The table contains 7 crystals that contain sulfur together with their median optical transition energy and refractive index at 589 nm, which were calculated with r2SCAN (shifted to the G0W0@r2SCAN gap) in VASP. The mean atomic mass was not calculated in the runs. It was worked out from the chemical formula.

```
crystal              median optical transition energy (eV)  refractive index at 589 nm  mean atomic mass (u)
CuBSeS (I2_12_12_1)                                    5.9                         3.1                  46.3
CuBSeS (P-4)                                           6.0                         3.0                  46.3
CuBS2 (I-42d)                                          6.6                         2.9                  34.6
CaWS4 (I4_1/a)                                         5.4                         2.9                  58.7
Mg2InAgS4 (I-42m)                                      7.8                         2.2                  49.9
Mg4GaInAg2S8 (Amm2)                                    8.0                         2.2                  47.1
Mg2GaAgS4 (I-42m)                                      8.1                         2.2                  44.3
```

When the crystals were compared, those with a higher median optical transition energy mostly had a lower refractive index at 589 nm. This did not hold for CuBSeS (P-4) and CaWS4. The median optical transition energy of CuBSeS (P-4) was higher, 6.0 eV against 5.4 eV, yet its refractive index at 589 nm was higher, 3.0 against 2.9.

Mg2GaAgS4 came out with the highest median optical transition energy, 8.1 eV, and CaWS4 with the lowest median optical transition energy, 5.4 eV. Averaged over the 3 crystals that contain magnesium, the median optical transition energy was 8.0 eV. For the other crystals it was 6.0 eV.

Whether each of these crystals can be made was not shown by these calculations, and a few of them exist only on paper.